The table lists the density and volume per atom of 9 crystals that contain fluorine, calculated with PBE in VASP. Unlike the other columns, the mean atomic mass follows directly from the formula.

\begin{tabular}{lrrrr}
\hline
crystal & structure & mean atomic mass (u) & density (g/cm³) & volume per atom (Å³) \\
\hline
SnF5 & P-62m & 36 & 5.42 & 10.91 \\
WBrF4 & F-43m & 57 & 8.56 & 10.98 \\
KMgF3 & C222\_1 & 24 & 3.03 & 13.20 \\
BiCl4F & F-43m & 62 & 4.88 & 20.97 \\
SnF & P4/mmm & 69 & 5.27 & 21.68 \\
Lu3F2 & Pm-3m & 113 & 8.12 & 23.02 \\
Hf5F & P-43m & 152 & 10.37 & 24.32 \\
ScAl3F & P-6m2 & 29 & 1.62 & 29.72 \\
K3F2 & P4/mbm & 31 & 1.64 & 31.49 \\
\hline
\end{tabular}

Crystals with a higher density mostly have a higher mean atomic mass as well. Compare SnF5 with BiCl4F: the density is 5.42 g/cm³ against 4.88 g/cm³, while the mean atomic mass is 36 u against 62 u, so SnF5 has the lower mean atomic mass despite the higher density. The lower density of BiCl4F comes from its larger volume per atom, 20.97 Å³ compared with 10.91 Å³ for SnF5. This more than offsets its heavier atoms, because density is mass over volume per atom. The density ranges from 1.62 g/cm³ for ScAl3F to 10.37 g/cm³ for Hf5F.